The minimum direct gap and volume per atom in the following table were computed in GPAW with PW91, for 8 crystals of space group P4/mmm that contain oxygen.

```
crystal    minimum direct gap (eV)  volume per atom (Å³)
Ba2InAgO4                    1.492                  19.1
Sr2InAgO4                    1.689                  18.1
Ca2InAgO4                    1.788                  17.3
SrCaSn2O6                    2.225                  13.5
La2ScAlO6                    3.063                  12.2
Y2ScAlO6                     2.630                  11.5
Lu2ScAlO6                    2.959                  11.3
SrHfAl2O6                    2.751                  10.3
```

There is a general tendency for the volume per atom to fall as the minimum direct gap rises, though not in every case. La2ScAlO6 and SrHfAl2O6 go against this. The minimum direct gap of La2ScAlO6 is larger (3.063 eV against 2.751 eV), but its volume per atom is larger than that of SrHfAl2O6 (12.2 Å³ against 10.3 Å³). If you separate the 3 crystals that contain indium from the others, the mean volume per atom comes to 18.2 Å³ for them and 11.8 Å³ for the rest. Some of these crystals exist only on paper, and calculations like these don't show which of them can actually be made.